Formation energy and volume per atom for a set of crystals that contain samarium

We calculated the formation energy and volume per atom of 8 crystals that contain samarium with PBE, using VASP, and collected the results in the table below. We list the mean atomic mass for reference. It is taken from the formula rather than computed.

<table>
<tr><th>crystal</th><th>formation energy (eV/atom)</th><th>mean atomic mass (u)</th><th>volume per atom (Å³)</th></tr>
<tr><td>La2SmNi2Sb7 (Cmmm)</td><td>-0.578</td><td>116.5</td><td>25.56</td></tr>
<tr><td>Sm3MnAu5 (R-3)</td><td>-0.680</td><td>165.7</td><td>22.36</td></tr>
<tr><td>Sm3Co6Sn5 (Immm)</td><td>-0.341</td><td>99.9</td><td>18.96</td></tr>
<tr><td>SmNi2Ge (Pnma)</td><td>-0.586</td><td>85.1</td><td>16.50</td></tr>
<tr><td>Sm5Co2Ni15Ge8 (Amm2)</td><td>-0.499</td><td>77.7</td><td>15.16</td></tr>
<tr><td>Sm2Y6Fe5C12 (C2/m)</td><td>-0.191</td><td>50.3</td><td>14.54</td></tr>
<tr><td>Sm3Co11B4 (P6/mmm)</td><td>-0.315</td><td>63.5</td><td>12.11</td></tr>
<tr><td>Sm2TiAlO6 (P4/mmm)</td><td>-3.163</td><td>47.2</td><td>11.44</td></tr>
</table>

- The volume per atom is largest for La2SmNi2Sb7 (25.56 Å³) and smallest for Sm2TiAlO6 (11.44 Å³).
- On the whole, the mean atomic mass goes up with the volume per atom: where the volume per atom is larger, the mean atomic mass is mostly higher too.
- For La2SmNi2Sb7 against Sm3MnAu5 it works the other way: the larger volume per atom belongs to La2SmNi2Sb7 (25.56 Å³ against 22.36 Å³), but the mean atomic mass of La2SmNi2Sb7 is lower (116.5 u against 165.7 u).